The following data cover 12 crystals that contain potassium. For each crystal they give the mean nearest-neighbour distance, minimum optical phonon frequency, effective electron mass and maximum zone-centre phonon frequency without LO shift, calculated with PBEsol in GPAW.

```
crystal	structure	mean nearest-neighbour distance (Å)	min. optical phonon at Γ (cm⁻¹)	electron mass (mₑ)	max. phonon at Γ, no LO shift (cm⁻¹)
K4CdBi2	R-3m	3.2257	17.48	0.17	195.4
KLiZnTe2	I-4m2	2.9017	70.22	0.17	349.6
KMgF3	cubic perovskite	2.1561	143.19	0.51	471.3
RbKO	P4/nmm	2.5505	-47.28	0.41	344.0
KLuF4	R-3m	2.2613	77.79	0.53	466.3
K3Sb	P6_3/mmc	3.4991	36.78	0.11	131.9
CsKMnH6	F-43m	1.9562	39.26	2.91	1698.1
KBaI2Br	P4/mmm	3.4700	-54.91	0.43	160.6
KLiTe	P4/nmm	3.0596	68.41	0.24	337.4
K2GaInSe4	I-42m	2.6990	70.81	0.22	255.0
K5LiSe3	P-62m	2.9117	30.74	0.29	395.7
CsKZnSe2	P-4m2	2.9053	33.92	0.29	165.3
```

Crystals with a larger mean nearest-neighbour distance tend to have a smaller effective electron mass. One exception concerns KBaI2Br and KLiZnTe2. Of the two, KBaI2Br has the larger mean nearest-neighbour distance, at 3.4700 Å compared with 2.9017 Å. Its effective electron mass of 0.43 mₑ is nevertheless larger than the 0.17 mₑ found for KLiZnTe2. CsKMnH6 shows the largest effective electron mass in the table, with 2.91 mₑ. K3Sb lies at the other end, with 0.11 mₑ. The table lists imaginary phonon frequencies as negative numbers. Any such value indicates that the structure is not stable as it stands.